Set: 13 crystals of space group P3m1 that contain oxygen. Quantities: band gaps. Source: LDA (VWN) calculations in FLEUR. The crystal structures were relaxed beforehand with PBEsol. The column of mean atomic mass needs no calculation. The formula fixes it.

| crystal | band gap (eV) | mean atomic mass (u) |
|---|---|---|
| Mg3ZnO4 | 2.2 | 25.29 |
| MgZn2O3 | 1.2 | 33.84 |
| LaYO3 | 4.0 | 55.16 |
| LaScO3 | 3.5 | 46.37 |
| LaAlO3 | 2.3 | 42.78 |
| Zn3CdO4 | 0.2 | 46.57 |
| LaGdO3 | 3.2 | 68.83 |
| MgZnCdO3 | 1.1 | 41.68 |
| MgZnO2 | 1.7 | 30.42 |
| LaLuO3 | 4.0 | 72.38 |
| GdYO3 | 3.2 | 58.83 |
| LiCuO2 | 0.0 | 25.62 |
| GdScO3 | 3.1 | 50.04 |

LaScO3 and Zn3CdO4 have nearly the same mean atomic mass, 46.37 u and 46.57 u. Their band gap differs clearly: 3.5 eV against 0.2 eV. In most cases, where the mean atomic mass is higher, the band gap is larger.

Zn3CdO4 goes against this. Its mean atomic mass is higher than that of Mg3ZnO4 (46.57 u against 25.29 u). Yet its band gap is smaller (0.2 eV against 2.2 eV). Group 1: the 5 crystals that contain lanthanum, mean band gap 3.4 eV. Group 2: all others, mean band gap 1.6 eV.